## Mean nearest-neighbour distance, longitudinal speed of sound and Debye temperature calculated for crystals that contain zirconium

For 9 crystals that contain zirconium, the mean nearest-neighbour distance, longitudinal speed of sound and Debye temperature were calculated with EAM using LAMMPS, and the results are collected in the table.

| crystal | structure | mean nearest-neighbour distance (Å) | longitudinal speed of sound (km/s) | elastic Debye temperature (K) |
|---|---|---|---|---|
| Zr2FeNi3 | R-3m | 2.57 | 5.5 | 410.2 |
| ZrNi3 | Cu3Au type | 2.63 | 4.9 | 360.7 |
| ZrTaMo | Cmmm | 2.82 | 4.9 | 308.2 |
| ZrCu | CsCl type | 2.76 | 4.5 | 298.5 |
| ZrW | Cmmm | 2.88 | 4.4 | 264.8 |
| ZrAg5 | F-43m | 2.84 | 4.0 | 249.0 |
| Zr2CuPt | P4/mmm | 2.82 | 4.2 | 247.6 |
| ZrTa | R-3m | 3.07 | 3.6 | 185.3 |
| ZrAu7Pt | Imm2 | 2.87 | 3.2 | 139.6 |

The largest mean nearest-neighbour distance in the table was found for ZrTa (3.07 Å), the smallest mean nearest-neighbour distance for Zr2FeNi3 (2.57 Å). On the whole, the mean nearest-neighbour distance was smaller where the longitudinal speed of sound was higher, although the tendency was not strict. Comparing ZrW with ZrAg5 went against the tendency: the longitudinal speed of sound of ZrW was higher (4.4 km/s against 4.0 km/s), yet its mean nearest-neighbour distance was larger (2.88 Å against 2.84 Å).